**Computed distance to the site's neighbours, density of states near the Fermi level, change in volume per atom and substitution energy of lithium-doped crystals**

The table lists distance to the site's neighbours, density of states near the Fermi level, change in volume per atom and substitution energy for 7 lithium-doped crystals. I calculated all values with r2SCAN+rVV10 in the unnamed code.

```
crystal    crystal structure                      defect  mean distance to neighbours (Å)  DOS within 0.4 eV of the Fermi level (states/eV per atom)  change in volume (%)  substitution energy (eV)
Fe                       bcc  Li-doped, cell of 32 atoms                            2.458                                                        0.7                -0.014                     1.100
Mg3Sc2Ru              P4/mmm  Li-doped, cell of 54 atoms                            3.124                                                        0.4                -0.010                    -0.017
TiN                rock salt  Li-doped, cell of 32 atoms                            2.124                                                        0.4                -0.751                     1.491
PtSe2              CdI2 type  Li-doped, cell of 27 atoms                            2.608                                                        0.3                -4.260                     0.335
WSi2                  I4/mmm  Li-doped, cell of 27 atoms                            2.619                                                        0.3                 0.095                     1.276
Pd2Si                  P-62m  Li-doped, cell of 27 atoms                            2.512                                                        0.2                -0.511                     0.535
Ge2Sb2Te5              P-3m1  Li-doped, cell of 36 atoms                            2.768                                                        0.2                -0.498                    -1.446
```

- The distance to the site's neighbours is largest for Li-doped Mg3Sc2Ru, with 3.124 Å, and smallest for Li-doped TiN, with 2.124 Å.
- Where the substitution energy is higher, the distance to the site's neighbours is mostly smaller.
- One exception: Li-doped WSi2 has a higher substitution energy than Li-doped Pd2Si, 1.276 eV against 0.535 eV, but its distance to the site's neighbours is larger, 2.619 Å against 2.512 Å.